This table holds calculated density, lattice parameter a and effective hole mass for 9 crystals of space group I-43m. The method is r2SCAN, and the program is VASP.

```
crystal	density (g/cm³)	a (Å)	hole mass (mₑ)
Na3SbO4	3.98	5.97	2.23
Li3SbS4	2.81	6.84	0.75
TaTl3O4	8.80	6.87	1.48
Na3NbS4	2.66	7.13	0.86
Na3TaS4	3.45	7.14	0.86
Na3SbS4	2.88	7.16	1.00
Na3VSe4	3.67	7.34	0.60
Na3AsSe4	3.83	7.36	0.79
K3SbS4	2.62	7.75	1.57
```

Sorting by lattice parameter a does not bring the effective hole mass into any clear order. The effective hole mass ranges from 0.60 mₑ for Na3VSe4 up to 2.23 mₑ for Na3SbO4.